**Crystals of space group I4/mmm and their density and volume per atom**

Below are 8 crystals of space group I4/mmm. For each, the density and volume per atom are given. The values come from SevenNet-l3i5 calculations in SevenNet 0.13.0.

| crystal | density (g/cm³) | volume per atom (Å³) |
|---|---|---|
| Ag8Sn | 9.68 | 18.712 |
| LaPd2Si2 | 7.31 | 18.525 |
| EuNi2As2 | 8.13 | 17.130 |
| Al3Ag | 4.59 | 17.089 |
| Au3Pd5 | 14.23 | 16.381 |
| NbPt8 | 19.14 | 15.938 |
| Sr2CuO4 | 5.30 | 13.557 |
| FeSiGe | 6.50 | 13.340 |

Ag8Sn has the largest volume per atom in the table, 18.712 Å³. FeSiGe has the smallest volume per atom, 13.340 Å³. The volume per atom does not predict the density here. No clear tendency is visible. Density follows from two numbers: the mean atomic mass and the volume per atom. Their ratio, in u per Å³, times 1.6605 gives g/cm³.